Band gaps for a set of crystals of space group I-42m that contain oxygen

We calculated the band gaps for 12 crystals of space group I-42m that contain oxygen using PBE in CP2K 2026.2, and the results are gathered in the table. Structures were relaxed with LDA first, and the properties were then calculated on those fixed structures with a different method. The mean atomic mass column is derived from the formula and is not a computed property.

```
crystal    band gap (eV)  mean atomic mass (u)
Cs2RbTaO8          3.631                 55.02
Fe2SiO4            0.000                 29.11
Cu2SiO4            0.000                 31.31
Mn2SiO4            1.075                 28.85
Zn2SiO4            2.876                 31.83
Co2SiO4            0.302                 29.99
Hf3TiO8            3.463                 59.28
ScAl2BiO6          2.782                 40.39
Zr3TiO8            3.480                 37.46
LaLuAl2O6          3.826                 46.38
LuYAl2O6           3.842                 41.38
LuScAl2O6          3.063                 36.99
```

By and large, the mean atomic mass and the band gap rise together here: where the mean atomic mass is higher, the band gap is usually larger too. There are exceptions, Hf3TiO8 among them. Its mean atomic mass (59.28 u) is higher than that of LuYAl2O6 (41.38 u), while its band gap (3.463 eV) is smaller than that of LuYAl2O6 (3.842 eV). With a mean atomic mass of 31.31 u, Cu2SiO4 is close to Zn2SiO4 at 31.83 u. Their band gaps are not close, though, at 0.000 eV and 2.876 eV.